This page gives calculated density and formation energy for 16 crystals of four elements. The calculations were done in VASP 6.6.1 at the LAK level. The mean atomic mass column is taken from the formula rather than from the calculations.

| crystal | structure | density (g/cm³) | mean atomic mass (u) | formation energy (eV/atom) |
|---|---|---|---|---|
| SrCa2PbO | P4/mmm | 5.14 | 78.2 | -1.634 |
| TaMoCN | R3m | 11.29 | 75.7 | -0.497 |
| AlGaCdSe4 | I-4 | 4.58 | 75.0 | -0.868 |
| K2Ca2BiAs | P4mm | 3.27 | 73.7 | -0.820 |
| Ba2TaInO6 | Fm-3m | 7.51 | 66.6 | -3.072 |
| Ag2WSnO6 | R-3 | 8.26 | 61.4 | -1.625 |
| K2Ca2SbAs | P4mm | 2.70 | 59.2 | -0.903 |
| Y3Sc3FeP2 | Amm2 | 4.39 | 57.7 | -0.581 |
| ScGaIn4N6 | P3 | 6.01 | 54.8 | -0.532 |
| ZrMoCN | R3m | 7.61 | 53.3 | -0.766 |
| CaZr2PbO6 | P4/mmm | 6.04 | 52.6 | -3.131 |
| W2SiGeO8 | C2/m | 8.28 | 49.7 | -2.136 |
| HfTi4NbN6 | P3m1 | 7.28 | 45.6 | -1.655 |
| Ti2SiPbO6 | P4mm | 5.03 | 42.7 | -2.527 |
| SrZrAl2O6 | R32 | 5.24 | 32.9 | -3.322 |
| TiCrSiC3 | P3m1 | 3.81 | 27.3 | 0.063 |

Of all crystals in the table, TaMoCN has the highest density (11.29 g/cm³) and K2Ca2SbAs the lowest density (2.70 g/cm³). Sorting by density does not bring the formation energy into any recognisable order. Crystals that contain nitrogen (4 of them) have a mean density of 8.05 g/cm³, compared with 5.35 g/cm³ for the others. Compare SrCa2PbO and SrZrAl2O6. Their densities are close, 5.14 g/cm³ and 5.24 g/cm³, while their formation energies are clearly apart, -1.634 eV/atom and -3.322 eV/atom.